**Properties of point defects in crystals that contain carbon: distance to the site's neighbours, change in volume per atom and density of states near the Fermi level**

The table below lists the distance to the site's neighbours, change in volume per atom and density of states near the Fermi level of 12 point defects in crystals that contain carbon, calculated with HISS in the unnamed plane-wave code.

```
crystal,crystal structure,defect,mean distance to neighbours (Å),change in volume (%),DOS within 0.4 eV of the Fermi level (states/eV per atom)
Nb2Si3C5,P3m1,16.7% Sb,2.39,12.670,0.200
YC2,I4/mmm,"B-doped, cell of 24 atoms",1.38,1.219,0.213
HfC,rock salt,"Bi-doped, cell of 32 atoms",2.38,1.182,0.131
Nb2GaC,P6_3/mmc,"Hf-doped, cell of 32 atoms",2.22,0.693,0.303
Mo2C,P-31m,"B-doped, cell of 27 atoms",2.12,0.622,0.450
Ti2AlC,P6_3/mmc,"Nb-doped, cell of 32 atoms",2.13,0.336,0.263
TaC,rock salt,"Na-doped, cell of 54 atoms",2.29,0.273,0.211
Ti10Ga6C,P-31m,"Zn-doped, cell of 51 atoms",2.82,0.055,0.564
Si6GeC,R3m,"P-doped, cell of 32 atoms",2.07,-0.169,0.087
ZrHf2C2,R-3m,"Nb-doped, cell of 35 atoms",2.32,-1.110,0.379
Ta4AlC3,P6_3/mmc,12.5% Ti,2.18,-1.409,0.203
Sc2C,CdI2 type,"Ta-doped, cell of 27 atoms",2.09,-2.005,0.540
```

For the crystals listed, the change in volume per atom varies without any clear dependence on the distance to the site's neighbours. Of the crystals listed, Zn-doped Ti10Ga6C has the largest distance to the site's neighbours, at 2.82 Å, and B-doped YC2 has the smallest, at 1.38 Å. Nb2Si3C5 with 16.7% Sb and Bi-doped HfC have nearly the same distance to the site's neighbours (2.39 Å and 2.38 Å), but their change in volume per atom differs clearly: 12.670 % against 1.182 %.